Crystals of space group P4/mmm: calculated refractive index and elastic constant C44

The table lists the refractive index and elastic constant C44 of 10 crystals of space group P4/mmm. All values were calculated with PBEsol in VASP. Such results say nothing about whether each crystal can actually be made. Some of the crystals have so far been described only on paper.

```
crystal    long-wavelength refractive index  C44 (GPa)
BaSrTi2O6                             2.562      118.1
Rb2TaNbO6                             2.509      107.5
CsKNb2O6                              2.669      100.4
CsNaNb2O6                             2.644       86.0
Na2TaNbO6                             2.387       77.8
BaSrZr2O6                             2.188       77.5
SrHf2SnO6                             2.390       71.1
BaSrF4                                1.532       28.0
Rb2PdBr4                              1.751        6.9
K2PtBr4                               1.774        6.0
```

Across the table, the refractive index is highest for CsKNb2O6 and lowest for BaSrF4. The two values are 2.669 and 1.532. The data show a tendency for the refractive index and the elastic constant C44 to move together. A crystal with a higher refractive index mostly has a higher elastic constant C44. The trend does not hold for CsKNb2O6 relative to BaSrTi2O6. The refractive index is higher for CsKNb2O6 (2.669) than for BaSrTi2O6 (2.562). The elastic constant C44 of CsKNb2O6 (100.4 GPa) is nonetheless lower than that of BaSrTi2O6 (118.1 GPa). Crystals that contain oxygen number 7 in this table. Their mean refractive index is 2.478, compared with 1.686 for the others.